Using VASP at the PBEsol level, we obtain the density, mean nearest-neighbour distance and formation energy for 16 crystals that contain cadmium. The table below summarizes them. We derive the mean atomic mass from the formula alone, not from the calculations.

| crystal | density (g/cm³) | mean nearest-neighbour distance (Å) | mean atomic mass (u) | formation energy (eV/atom) |
|---|---|---|---|---|
| LiCdB2 (P-3m1) | 4.836 | 2.009 | 35.24 | 0.22 |
| Cd2GeSnAs4 (I-4) | 5.600 | 2.519 | 89.48 | -0.07 |
| KLuCdH6 (P3m1) | 5.796 | 2.045 | 36.95 | -0.09 |
| LiCd2 (P6/mmm) | 6.454 | 2.843 | 77.25 | -0.18 |
| CdHg6Te4Se3 (R3m) | 7.626 | 2.733 | 147.38 | -0.19 |
| ZnCdBi4Se8 (C2) | 7.033 | 2.670 | 117.53 | -0.29 |
| CdTe (P6_422) | 6.563 | 2.838 | 120.00 | -0.30 |
| SrCaCd4Sb4 (C2/m) | 6.132 | 2.936 | 106.44 | -0.47 |
| Cd5HgSe6 (P31m) | 6.029 | 2.638 | 103.04 | -0.50 |
| Cd4TeSe2S (Cm) | 5.539 | 2.606 | 95.91 | -0.51 |
| Mg3Cd3Te5Se (Cm) | 4.779 | 2.733 | 93.93 | -0.64 |
| Zn3Cd5S8 (Cm) | 4.665 | 2.400 | 63.42 | -0.68 |
| ZnCd2SnO4 (P3m1) | 6.264 | 2.121 | 59.11 | -1.07 |
| Cd3Br4F2 (I4/mmm) | 4.310 | 2.419 | 77.20 | -1.23 |
| BaCd3O4 (Cmmm) | 6.325 | 2.284 | 67.32 | -1.29 |
| MgCdCuO3 (Cmcm) | 5.638 | 2.007 | 41.38 | -1.39 |

The mean nearest-neighbour distance spans a range from 2.007 Å for MgCdCuO3 to 2.936 Å for SrCaCd4Sb4. The mean atomic mass and the mean nearest-neighbour distance largely move together: where the mean atomic mass is higher, the mean nearest-neighbour distance is usually larger too. One exception concerns ZnCdBi4Se8 and LiCd2: ZnCdBi4Se8 has the higher mean atomic mass, 117.53 u compared with 77.25 u, but its mean nearest-neighbour distance, 2.670 Å, is smaller than the 2.843 Å of LiCd2.